Calculated density, formation energy and volume per atom for crystals of space group I4/mmm

For 13 crystals of space group I4/mmm the calculated density, formation energy and volume per atom are given below. The calculations used MACE-MPA-0 and were run in MACE 0.3.16. The mean atomic masses were worked out from the formulas alone.

```
crystal    density (g/cm³)  formation energy (eV/atom)  mean atomic mass (u)  volume per atom (Å³)
Hf4NbC5             11.690                      −0.939                    87                  12.3
Mn2FeCo2             8.678                       0.029                    57                  10.9
Mn3GaCo4             8.154                      −0.137                    59                  12.0
PrNi2Sb2             8.081                      −0.607                   100                  20.6
HfGe3O8              7.434                      −1.788                    44                   9.8
Cd2SiO4              6.926                      −1.711                    45                  10.9
SnPb2S3              6.572                      −0.494                   105                  26.5
Ti2NbN3              6.357                      −1.508                    38                  10.0
Ge3Te2S              5.635                      −0.091                    84                  24.8
BaBe2Sb2             5.413                      −0.318                    80                  24.5
Ba4Sb2O              5.161                      −1.536                   116                  37.2
Co4RuSi10            5.110                      −0.445                    41                  13.4
LaCu2PS2             4.369                      −0.486                    60                  22.9
```

In most pairs of crystals, the one with the higher mean atomic mass also has the larger volume per atom. The tendency does not hold for Hf4NbC5 and LaCu2PS2. Although Hf4NbC5 has the higher mean atomic mass, 87 u compared with 60 u, its volume per atom of 12.3 Å³ is smaller than the 22.9 Å³ of LaCu2PS2.